Band gap and volume per atom for crystals of space group P2_1/c

Given below: band gap and volume per atom of 8 crystals of space group P2_1/c. All values were calculated with rev-vdW-DF2, using Quantum ESPRESSO.

```
crystal  band gap (eV)  volume per atom (Å³)
PdSeS             0.00                 20.34
Ge2SeS            0.87                 22.23
As2S3             1.58                 22.97
AuCl3             1.02                 26.34
InCl3             2.80                 28.66
InBr3             2.20                 34.51
BiBr3             2.61                 35.96
SnBr4             2.21                 36.43
```

SnBr4 has the largest volume per atom in the table, 36.43 Å³, and PdSeS the smallest, 20.34 Å³. In most cases, the crystal with the larger volume per atom also has the larger band gap. An exception: the volume per atom of SnBr4 is larger than that of InCl3 (36.43 Å³ against 28.66 Å³), but its band gap is smaller (2.21 eV against 2.80 eV). Average volume per atom of the 3 crystals that contain bromine: 35.63 Å³. Of the others: 24.11 Å³.